Values of band gap, ionisation energy and surface energy calculated for films that contain boron

The band gap, ionisation energy and surface energy reported here for 8 films that contain boron are calculated values. They were obtained with Quantum ESPRESSO 7.5, using PBEsol.

\begin{tabular}{lrrrrr}
\hline
crystal & crystal structure & film & band gap (eV) & ionisation energy (eV) & surface energy (J/m²) \\
\hline
Mg3BN3(110) & P4/mmm & 8.7 Å & 0.543 & 3.86 & 0.80 \\
AlB2PN2(100) & Imm2 & 5.3 Å & 0.261 & 4.42 & 0.83 \\
AlBN2(11-20) & R3m & 7.1 Å & 1.964 & 4.88 & 1.49 \\
AlGa2B3N6(010) & Cm & 4.3 Å & 0.606 & 4.98 & 1.49 \\
AlGaB2N4(11-20) & P3m1 & 4.3 Å & 1.568 & 5.02 & 1.38 \\
B5Sb2AsP2(11-20) & R3m & 3.4 Å & 1.212 & 5.40 & 1.03 \\
GaB2N3(100) & Imm2 & 4.1 Å & 0.969 & 5.69 & 2.12 \\
BN(10-10) & wurtzite & 13.2 Å & 3.763 & 6.47 & 2.29 \\
\hline
\end{tabular}

In general, a higher surface energy is accompanied by a higher ionisation energy. This trend is not followed by AlBN2(11-20) and B5Sb2AsP2(11-20). For AlBN2(11-20), the surface energy is 1.49 J/m² and the ionisation energy is 4.88 eV, while for B5Sb2AsP2(11-20) they are 1.03 J/m² and 5.40 eV. Thus the surface energy of AlBN2(11-20) is higher, but its ionisation energy is lower. With 6.47 eV, BN(10-10) has the highest ionisation energy of all crystals in the table, whereas the ionisation energy of Mg3BN3(110) is lowest, at 3.86 eV.